### Calculated band gap and formation energy of crystals of space group P-1

We calculated the band gap and formation energy for 17 crystals of space group P-1 using PBEsol in Quantum ESPRESSO 7.5, and the results are gathered in the table. The band gaps here come from PBEsol, which usually underestimates them relative to experiment.

| crystal | band gap (eV) | formation energy (eV/atom) |
|---|---|---|
| KLi4TaO5 | 4.613 | -2.3452 |
| Ba3Ge2B6O16 | 4.315 | -2.5615 |
| La4Sc3InO12 | 4.059 | -3.3573 |
| Y2TaNbO8 | 3.537 | -3.3163 |
| ZrHfTi2O8 | 2.183 | -3.3197 |
| V2AlGaO8 | 1.949 | -2.4090 |
| Na2ZnSnO4 | 1.902 | -1.6855 |
| NaMnO2 | 1.385 | -1.7625 |
| Sc6Al3GaIn2N12 | 1.313 | -1.2842 |
| Na2SnSe3 | 1.082 | -0.7316 |
| Ga3PN2 | 0.527 | -0.1529 |
| Ca4ZrHf3Te12 | 0.175 | -1.0734 |
| VW2MoSi8 | 0.000 | -0.5102 |
| Sn3TeSeS2 | 0.000 | -0.3530 |
| W3Mo | 0.000 | -0.0046 |
| ReSb4 | 0.000 | 0.2158 |
| CrWMo2B16 | 0.000 | -0.2173 |

The formation energy barely separates La4Sc3InO12 from ZrHfTi2O8, -3.3573 eV/atom against -3.3197 eV/atom, while the band gap does: 4.059 eV for La4Sc3InO12 and 2.183 eV for ZrHfTi2O8. The band gap mostly runs against the formation energy. Crystals whose formation energy is higher generally show a smaller band gap. The trend does not hold for KLi4TaO5 compared with ZrHfTi2O8. Although KLi4TaO5 has the higher formation energy, -2.3452 eV/atom against -3.3197 eV/atom, its band gap of 4.613 eV is larger than the 2.183 eV of ZrHfTi2O8. The 8 crystals that contain oxygen have a mean band gap of 2.993 eV. The others average 0.344 eV.